# Crystals of the NiAs type that contain bismuth: density, lattice parameter c, volume per atom and formation energy

For 6 crystals of the NiAs type that contain bismuth, the density, lattice parameter c, volume per atom and formation energy were calculated at the SevenNet-l3i5 level in SevenNet. The results are tabulated below.

```
crystal  density (g/cm³)  c (Å)  volume per atom (Å³)  formation energy (eV/atom)
CuBi              10.358  5.115                  21.8                       0.107
NiBi              11.247  5.265                  19.8                      −0.034
LiBi               7.957  5.213                  22.5                      −0.180
RhBi              11.937  5.752                  21.7                      −0.196
PtBi              14.178  5.602                  23.7                      −0.293
PdBi              11.266  5.740                  23.2                      −0.310
```

In most cases, the crystals with the higher density also showed the larger lattice parameter c. CuBi and LiBi went against this trend. CuBi had the higher density of the two (10.358 g/cm³ against 7.957 g/cm³), yet its lattice parameter c was smaller: 5.115 Å against 5.213 Å.

The largest lattice parameter c in the table belonged to RhBi, at 5.752 Å, and the smallest to CuBi, at 5.115 Å. The lattice parameter c showed no steady direction down the group: NiBi 5.265 Å, PdBi 5.740 Å, PtBi 5.602 Å.